The table below lists the maximum zone-centre phonon frequency without LO shift, Young's modulus, Debye temperature and density of 20 crystals that contain tin, calculated with SevenNet-l3i5 in SevenNet 0.13.0.

\begin{tabular}{lrrrr}
\hline
crystal & max. phonon at Γ, no LO shift (cm⁻¹) & Young's modulus (GPa) & elastic Debye temperature (K) & density (g/cm³) \\
\hline
CuAg5Sn2 (Pmm2) & 138.22 & 34 & 144.1 & 9.31 \\
Cu5Ag7Sn3Sb (Pmm2) & 163.27 & 34 & 149.4 & 9.12 \\
Ga2Pt3Sn2 (Cm) & 205.32 & 59 & 167.7 & 11.65 \\
MgAg2SnS4 (Ama2) & 336.28 & 38 & 212.8 & 4.10 \\
Sn6Se5S (P2/m) & 175.55 & 56 & 213.6 & 5.77 \\
Sn5SeS4 (C2/m) & 193.45 & 58 & 232.4 & 5.22 \\
CoRu5Sn6 (C2/m) & 234.10 & 93 & 240.9 & 9.09 \\
InW6Sn (Pm-3) & 220.17 & 165 & 250.8 & 16.28 \\
Ni2WSn (Heusler) & 166.23 & 113 & 251.9 & 12.29 \\
Co3Cu3Sn2 (Amm2) & 214.92 & 86 & 257.9 & 9.26 \\
CdCu2SnO4 (P-3m1) & 710.45 & 61 & 265.4 & 5.77 \\
Ti6InSn (Pm-3) & 219.44 & 72 & 266.7 & 6.00 \\
Cd2SiSnP4 (I-4) & 424.05 & 63 & 272.1 & 4.29 \\
ZrSnS4 (Pc) & 336.14 & 60 & 275.4 & 4.41 \\
Ni9Sn2Sb (I4/mmm) & 234.53 & 133 & 323.9 & 9.47 \\
Sc2CdSnO6 (P-6m2) & 665.91 & 80 & 335.1 & 5.09 \\
Cd2GeSnO6 (R3) & 667.89 & 182 & 456.3 & 7.15 \\
Ba3ZrSn2O9 (P4/mmm) & 667.43 & 222 & 495.6 & 6.56 \\
Ba3Zr2SnO9 (Cmmm) & 729.81 & 221 & 502.3 & 6.26 \\
SiGeSn2O8 (Pmmm) & 801.75 & 284 & 645.9 & 6.05 \\
\hline
\end{tabular}

The highest Debye temperature in the table belongs to SiGeSn2O8, at 645.9 K, while the lowest is that of CuAg5Sn2, at 144.1 K. In most cases, a higher maximum zone-centre phonon frequency without LO shift is accompanied by a higher Debye temperature. Compared with Co3Cu3Sn2, MgAg2SnS4 has the higher maximum zone-centre phonon frequency without LO shift (336.28 cm⁻¹ against 214.92 cm⁻¹) and nevertheless the lower Debye temperature (212.8 K against 257.9 K), contrary to the tendency. A further exception is found for CdCu2SnO4 and Ni9Sn2Sb. Although CdCu2SnO4 has the higher maximum zone-centre phonon frequency without LO shift (710.45 cm⁻¹ against 234.53 cm⁻¹), its Debye temperature of 265.4 K is lower than that of Ni9Sn2Sb, which is 323.9 K. Separating the 6 crystals that contain oxygen from the remainder gives mean values of the Debye temperature of 450.1 K and 232.8 K, respectively.